Below are the lattice parameter a, elastic constant C33 and shear modulus of 6 crystals of space group P6_3/mcm. All values come from calculations with r2SCAN in the unnamed plane-wave code.

\begin{tabular}{lrrr}
\hline
crystal & a (Å) & C33 (GPa) & shear modulus (GPa) \\
\hline
Zr5Sn3 & 8.517 & 213.21 & 59.87 \\
Lu5Sn3 & 8.714 & 125.05 & 52.20 \\
Th5Sn3 & 9.452 & 136.65 & 37.93 \\
Ba3O & 7.636 & 35.16 & 6.14 \\
Ba3N & 7.776 & 50.50 & 4.69 \\
Ba3P & 8.207 & 34.85 & 4.66 \\
\hline
\end{tabular}

Taken over the whole table, a higher elastic constant C33 is mostly found together with a larger lattice parameter a. Compare Lu5Sn3 and Zr5Sn3. Although the lattice parameter a of Lu5Sn3 is larger (8.714 Å against 8.517 Å), its elastic constant C33 (125.05 GPa) is lower than the 213.21 GPa of Zr5Sn3. On average, the lattice parameter a is 8.894 Å for the 3 crystals that contain tin and 7.873 Å for the rest.